# Band gap and formation energy in crystals that contain strontium, calculated values

For 14 crystals that contain strontium, the table gives the band gap and formation energy as calculated with r2SCAN using the unnamed code. Mean atomic masses come from the chemical formulas, not from the calculations.

| crystal | structure | band gap (eV) | mean atomic mass (u) | formation energy (eV/atom) |
|---|---|---|---|---|
| RbSr2AsBr2 | P-6m2 | 0.860 | 82.57 | -1.85 |
| SrMnWO6 | P312 | 2.475 | 46.93 | -2.55 |
| BaSrCa2Sb2O | Imm2 | 1.095 | 80.66 | -1.83 |
| SrCaTi2O6 | Amm2 | 2.511 | 31.94 | -3.42 |
| SrW2O6 | C2/m | 1.651 | 61.25 | -2.56 |
| Sr4Ga2PN | Amm2 | 0.000 | 66.86 | -0.59 |
| BaSrHfTiO6 | P4/nmm | 2.244 | 54.73 | -3.51 |
| Ba3Sr3GaBiO2 | P-4m2 | 0.000 | 98.56 | -1.54 |
| SrTiO3 | R-3 | 4.127 | 36.70 | -3.33 |
| Sr3PbO4 | Pm-3m | 1.849 | 66.76 | -2.52 |
| SrSnS3 | P6_3mc | 0.544 | 60.50 | -1.12 |
| Ba3SrH6Se12N2 | P-6 | 0.317 | 61.72 | -0.59 |
| SrCaZn4P4 | C2/m | 1.102 | 51.31 | -0.83 |
| SrZrTiPbO6 | I-4 | 2.878 | 52.99 | -3.06 |

As a rule, the band gap is smaller where the formation energy is higher, with some exceptions. SrZrTiPbO6 has a higher formation energy than BaSrHfTiO6 (-3.06 eV/atom against -3.51 eV/atom). Its band gap, at 2.878 eV, is nevertheless larger than the 2.244 eV of BaSrHfTiO6.

The tendency also fails for SrCaZn4P4 compared with RbSr2AsBr2. Although SrCaZn4P4 has a higher formation energy, -0.83 eV/atom against -1.85 eV/atom, its band gap is larger: 1.102 eV against 0.860 eV. Averaged over the 4 crystals that contain titanium, the band gap is 2.940 eV, against 0.989 eV for the rest.

The calculations do not establish that each of these crystals can be made, and some exist only on paper.